**Calculated elastic constant C44, density of states near the Fermi level and Poisson's ratio for crystals that contain ruthenium**

For this exercise we calculated the elastic constant C44, density of states near the Fermi level and Poisson's ratio of 10 crystals that contain ruthenium with PBEsol, using the unnamed plane-wave code, and collected the results in the table.

| crystal | C44 (GPa) | DOS within 0.2 eV of the Fermi level (states/eV per atom) | Poisson's ratio |
|---|---|---|---|
| La2TiRuO6 (P4/mmm) | 10.1 | 0.29 | 0.39 |
| Ti2RuMo (Heusler) | 57.3 | 0.95 | 0.34 |
| Ru4W (I4/m) | 225.4 | 1.01 | 0.28 |
| Ta2Al5Ru (P4/mmm) | 92.3 | 0.53 | 0.28 |
| NbCo2Ru (P4/mmm) | 184.3 | 1.02 | 0.28 |
| Nb2CuRu (I4/mmm) | 106.3 | 0.77 | 0.40 |
| NbAlPtRu (P4mm) | 120.8 | 0.71 | 0.33 |
| IrRu5 (R32) | 197.2 | 0.82 | 0.25 |
| Fe7Ru (P-6m2) | 184.9 | 1.11 | 0.25 |
| TiAgRhRu (F-43m) | 84.5 | 1.32 | 0.42 |

Of the crystals in the table, Ru4W has the highest elastic constant C44, 225.4 GPa, and La2TiRuO6 has the lowest, 10.1 GPa. In most cases, the crystal with the higher Poisson's ratio has the lower elastic constant C44. The tendency does not hold for Ru4W and Fe7Ru. The Poisson's ratio of Ru4W is higher, 0.28 against 0.25, but its elastic constant C44, 225.4 GPa, is higher than that of Fe7Ru, 184.9 GPa. Among the crystals that contain titanium, 3 in number, the elastic constant C44 averages 50.6 GPa. The other crystals average 158.7 GPa.

Not all of these crystals need be possible to make. The calculations do not settle that question, and some entries exist only on paper.